For 11 crystals of three elements, we calculated the maximum instantaneous d-shell moment and maximum lasting d-shell moment with PBEsol+DMFT in w2dynamics 1.1.5 on the bands of Quantum ESPRESSO 7.5, and the results are collected in the table below. Each structure had been relaxed with r2SCAN before the present calculations. The DMFT results are for the paramagnetic state at 600 K. The mean atomic mass is not a calculated quantity but follows directly from the chemical formula.

| crystal | max. instantaneous moment of a d shell (μB) | max. lasting moment of a d shell (μB) | mean atomic mass (u) |
|---|---|---|---|
| InFe2Pb (Imm2) | 2.4 | 1.952 | 108.43 |
| TaCo2Si2 (I4/mmm) | 1.3 | 0.097 | 71.00 |
| Ba2MoO4 (I4/mmm) | 1.9 | 1.017 | 62.09 |
| TiAl5Ir (P4/mmm) | 1.7 | 0.165 | 53.57 |
| Al3Co2Ag (P4/mmm) | 1.3 | 0.207 | 51.11 |
| Al3Ni2Ag (P4/mmm) | 0.9 | 0.021 | 51.03 |
| RbCr5S8 (C2/m) | 3.3 | 3.068 | 42.99 |
| ZnCuO2 (P3m1) | 1.0 | 0.949 | 40.23 |
| Nb2Cu3O8 (P-1) | 1.0 | 0.927 | 38.80 |
| NiCuO2 (P-4m2) | 1.9 | 1.808 | 38.56 |
| AlCuO2 (P6_3/mmc) | 0.4 | 0.000 | 30.63 |

Across the table, maximum lasting d-shell moment and maximum instantaneous d-shell moment broadly rise together. Exceptions do occur. ZnCuO2 has a larger maximum lasting d-shell moment than TiAl5Ir (0.949 μB against 0.165 μB), yet its maximum instantaneous d-shell moment is smaller (1.0 μB against 1.7 μB). For the 4 entries that contain aluminium, the mean maximum lasting d-shell moment is 0.098 μB, against 1.403 μB for the others.